We list 10 elemental crystals in the table below. Each row shows the density and Poisson's ratio of one crystal. These values were computed with PBEsol in GPAW.

| crystal | structure | density (g/cm³) | Poisson's ratio |
|---|---|---|---|
| Sn | Pm-3m | 7.09 | 0.3761 |
| V | bcc | 6.48 | 0.4010 |
| As | Pm-3m | 6.38 | 0.2947 |
| Ge | Ia-3 | 5.75 | 0.2469 |
| Sn | diamond | 5.68 | 0.2763 |
| Ge | diamond | 5.25 | 0.2188 |
| S | Pm-3m | 3.26 | 0.4096 |
| Sr | fcc | 2.80 | 0.2824 |
| S | P3_221 | 2.21 | 0.2622 |
| K | fcc | 0.92 | 0.3433 |

S (Pm-3m) has the highest Poisson's ratio in the table, at 0.4096. Ge (diamond) has the lowest, at 0.2188. Sorting these crystals by Poisson's ratio gives no clear pattern in the density.